The following table holds the volume per atom and band gap of 10 crystals that contain gallium. The values come from calculations in the unnamed plane-wave code with r2SCAN. Unlike the other columns, the mean atomic mass comes directly from the formula. These results do not establish that all listed crystals can be made, and some of them are known only on paper.

```
crystal,structure,mean atomic mass (u),volume per atom (Å³),band gap (eV)
GaIn2B5N8,Pm,29,9.3,1.23
YSc8Ga2BiN12,C2/m,40,11.9,0.00
Ga3InAs2N2,P3m1,63,17.7,0.00
Ga2InAg3S6,C2/m,64,21.6,1.40
Al3Ga4Sb7,R3m,87,29.1,0.74
GaAlSb2,I-42d,85,29.2,1.11
GaIn4N5,R-3m,60,12.0,0.68
MgGa2Se4,I-4,69,25.6,2.48
YSc2Al2GaN6,C2,32,10.7,1.53
Ga3As2P,Imm2,65,21.9,1.38
```

Of all entries, GaAlSb2 has the largest volume per atom (29.2 Å³) and GaIn2B5N8 the smallest volume per atom (9.3 Å³). Across the table, the volume per atom mostly increases with the mean atomic mass. The tendency does not hold for Al3Ga4Sb7 compared with GaAlSb2. Although the mean atomic mass of Al3Ga4Sb7 is higher, at 87 u against 85 u, its volume per atom of 29.1 Å³ is smaller than the 29.2 Å³ of GaAlSb2. Splitting the table gives 5 crystals that contain nitrogen, with a mean volume per atom of 12.3 Å³. The other crystals average 25.5 Å³.